Listed here are maximum shift of a host atom and gap between filled and empty levels for 11 point defects in crystals that contain lead. The values were obtained from calculations with LDA in CP2K 2026.2.

| crystal | crystal structure | defect | max. shift of a host atom (Å) | gap between filled and empty levels (eV) |
|---|---|---|---|---|
| Ti2SnPb3O9 | Cm | O vacancy (site 2 of 6), cell of 44 atoms | 0.57 | 1.97 |
| SnPbTe2 | R-3m | Sn-on-Pb antisite, cell of 28 atoms | 0.04 | 0.13 |
| Pb5TeSe4 | R-3m | Se-on-Pb antisite (site 1 of 3), cell of 30 atoms | 0.34 | 0.06 |
| PbTe | rock salt | Te-on-Pb antisite, cell of 32 atoms | 0.02 | 0.00 |
| Cs2CdPbF6 | Fm-3m | Cs vacancy, cell of 39 atoms | 0.20 | 0.00 |
| Pb5TeS4 | I4/m | Pb vacancy (next to 4 S and 2 Te), cell of 29 atoms | 0.40 | 0.00 |
| Pb4SeS3 | Pm-3m | Se vacancy, cell of 31 atoms | 0.12 | 0.00 |
| Pb6SeS5 | P-3m1 | S vacancy (site 3 of 3), cell of 35 atoms | 0.08 | 0.00 |
| PbSnS2 | Amm2 | S vacancy (5-fold site), cell of 23 atoms | 0.40 | 0.00 |
| Pb2TeSe | C2/m | Pb vacancy (next to 2 Se and 4 Te), cell of 23 atoms | 0.28 | 0.00 |
| Pb5Te4Se | I4/mmm | Pb-on-Te antisite (site 2 of 2), cell of 30 atoms | 0.21 | 0.00 |

No clear relation between the maximum shift of a host atom and the gap between filled and empty levels is seen in this table. At the top of the range in maximum shift of a host atom stands the O vacancy in Ti2SnPb3O9 with 0.57 Å. At the bottom stands the Te-on-Pb antisite in PbTe with 0.02 Å.